Formation energies across crystals of space group P-3m1

Let's look at 8 crystals of space group P-3m1. We use CP2K with PBE to calculate their formation energies, and the table sums them up. We work out the mean atomic mass from the formula, so it isn't a result of the calculations.

| crystal | mean atomic mass (u) | formation energy (eV/atom) |
|---|---|---|
| BaSrMg4Bi4 | 115.8 | -0.5881 |
| BaSrMg4Sb4 | 80.9 | -0.7428 |
| TiTa5C6 | 85.4 | -0.7815 |
| HfTa5C6 | 96.3 | -0.8038 |
| Hf2P2S | 90.2 | -0.8742 |
| BaSrMg4As4 | 62.2 | -0.9365 |
| ZrHf2C3 | 80.7 | -1.0325 |
| Rb3Ta2NbO9 | 57.0 | -2.5502 |

Of all these crystals, Rb3Ta2NbO9 shows the lowest formation energy at -2.5502 eV/atom, while BaSrMg4Bi4 reaches -0.5881 eV/atom, the highest formation energy here. Mean atomic mass and formation energy tend to move together here: a higher mean atomic mass usually comes with a higher formation energy. Compare HfTa5C6 with BaSrMg4Sb4. With 96.3 u against 80.9 u, HfTa5C6 has the higher mean atomic mass, yet its formation energy of -0.8038 eV/atom comes out lower than the -0.7428 eV/atom we find for BaSrMg4Sb4. In the series BaSrMg4As4 -0.9365 eV/atom, BaSrMg4Sb4 -0.7428 eV/atom, BaSrMg4Bi4 -0.5881 eV/atom, one element moves down its group, and the formation energy climbs at every step.